**Films with (11-20) faces that contain nitrogen: band gap and ionisation energy**

Each row gives band gap and ionisation energy for one of 8 films with (11-20) faces that contain nitrogen. The numbers were calculated with HSE06@PBE, using GPAW. We did not relax the structures again here. They had already been relaxed with PBEsol.

<table>
<tr><th>crystal</th><th>crystal structure</th><th>film</th><th>band gap (eV)</th><th>ionisation energy (eV)</th></tr>
<tr><td>B2PN(11-20)</td><td>R3m</td><td>8.7 Å</td><td>1.11</td><td>5.220</td></tr>
<tr><td>BaSrNF(11-20)</td><td>R3m</td><td>3.8 Å</td><td>1.32</td><td>2.654</td></tr>
<tr><td>AlBAsN(11-20)</td><td>R3m</td><td>9.8 Å</td><td>1.43</td><td>5.058</td></tr>
<tr><td>GaInN2(11-20)</td><td>P3m1</td><td>6.7 Å</td><td>1.78</td><td>6.169</td></tr>
<tr><td>Ca2BrN(11-20)</td><td>R-3m</td><td>7.3 Å</td><td>2.13</td><td>3.740</td></tr>
<tr><td>Ga5In3Bi2N10(11-20)</td><td>–</td><td>8 Å, Bi at the surface</td><td>2.44</td><td>5.411</td></tr>
<tr><td>AlGa2N3(11-20)</td><td>P3m1</td><td>9.5 Å</td><td>3.16</td><td>6.606</td></tr>
<tr><td>BN(11-20)</td><td>wurtzite</td><td>7.6 Å</td><td>5.46</td><td>7.532</td></tr>
</table>

- The ionisation energy tends to follow the band gap. Higher values of one mostly come with higher values of the other.
- The tendency does not hold for Ca2BrN(11-20) compared with B2PN(11-20). Ca2BrN(11-20) has the larger band gap, 2.13 eV against 1.11 eV. Its ionisation energy of 3.740 eV is still lower than the 5.220 eV of B2PN(11-20).
- Of all entries, BN(11-20) has the largest band gap, 5.46 eV. B2PN(11-20) has the smallest one, 1.11 eV.